## Crystals that contain manganese, with calculated net spin moments per atom

For 15 crystals that contain manganese, the net spin moments per atom given here were computed at the r2SCAN level using VASP 6.6.1. Structural relaxation was carried out beforehand with PBE+U, and the resulting structures were used without further change. The mean atomic mass requires no calculation beyond the chemical formula of each crystal.

```
crystal             net moment per atom (μB)  mean atomic mass (u)
Sr3Mn4CdO8 (Pmmm)                       1.02                 45.19
MnSb2O6 (P321)                          0.18                 43.83
Mn4PbO8 (C2/m)                          1.23                 42.69
MnCdCuO4 (Cmcm)                         0.29                 42.13
RbMnGeO4 (Pna2_1)                       0.00                 39.58
Mn2CrSbO6 (P2_1/c)                      0.00                 37.96
MnSe2O5 (C2/c)                          0.00                 36.61
RbMnOF3 (Pbam)                          0.50                 35.57
LiMnSbO4 (P4_322)                       0.00                 35.38
Mn3Zn2O8 (C2/m)                         0.69                 32.58
K2Mn3GaO8 (C2/m)                        0.71                 31.48
MgV4MnO8 (Imm2)                         0.35                 29.36
K3VMn2O8 (P-3m1)                        0.43                 29.01
MnSO3F (P2_1/c)                         0.67                 25.67
ScMnAl2O6 (Pc)                          0.40                 24.99
```

Within this table, knowing the net spin moment per atom of a crystal gives little indication of its mean atomic mass. The 3 crystals that contain antimony have a mean net spin moment per atom of 0.06 μB, compared with 0.52 μB for the others.